The following table collects the calculated formation energy and density of states near the Fermi level of 6 crystals of three elements. The calculations were carried out in the unnamed plane-wave code at the r2SCAN level.

```
crystal,structure,formation energy (eV/atom),DOS within 0.2 eV of the Fermi level (states/eV per atom)
Al2NiW,Heusler,-0.01,0.77
CaMg4Sc,F-43m,-0.03,0.72
Fe2Ni2N,P4/mmm,-0.06,0.64
TaVSi,P3m1,0.07,0.50
NbWC,P4/nmm,-0.43,0.47
LiWO3,cubic perovskite,-2.19,0.20
```

Of all crystals listed, TaVSi has the highest formation energy (0.07 eV/atom) and LiWO3 the lowest (-2.19 eV/atom). Crystals with a higher density of states near the Fermi level tend to have a higher formation energy as well. Of CaMg4Sc and TaVSi, it is CaMg4Sc that has the higher density of states near the Fermi level (0.72 states/eV per atom, against 0.50 states/eV per atom for TaVSi). Its formation energy, however, is lower: -0.03 eV/atom against 0.07 eV/atom. Averaged over the 3 crystals that contain tungsten, the formation energy is -0.88 eV/atom, compared with -0.01 eV/atom for the others.